Crystals that contain vanadium, density, elastic constant C33 and elastic constant C44

We calculated density, elastic constant C33 and elastic constant C44 for 8 crystals that contain vanadium with SevenNet-l3i5, running SevenNet 0.13.0. The values follow.

```
crystal      structure  density (g/cm³)  C33 (GPa)  C44 (GPa)
Li3VTe3S           R3m            3.384      22.45        5.9
Ba2TiVO6        P4/mmm            6.005     221.41       97.0
TiVMnFe           P4mm            6.941     299.17       24.4
TaNbVC3           P3m1            9.354     452.96      194.1
Ti2VCN2           P3m1            5.485     475.39      175.9
HfVCN              R3m           10.134     503.93      173.8
Zr4TaV3C4N4       P3m1            7.316     566.22       59.3
TaVN2            P-6m2           10.802     574.17       68.4
```

Crystals with a higher density mostly have a higher elastic constant C33 as well. The tendency fails for TiVMnFe and Ti2VCN2: density 6.941 g/cm³ against 5.485 g/cm³, elastic constant C33 299.17 GPa against 475.39 GPa. The crystal with the higher density, TiVMnFe, has the lower elastic constant C33. TaVN2 has the highest density in the table, 10.802 g/cm³. The lowest belongs to Li3VTe3S, with 3.384 g/cm³. For the 3 crystals that contain tantalum, the density averages 9.157 g/cm³. The remaining crystals average 6.390 g/cm³.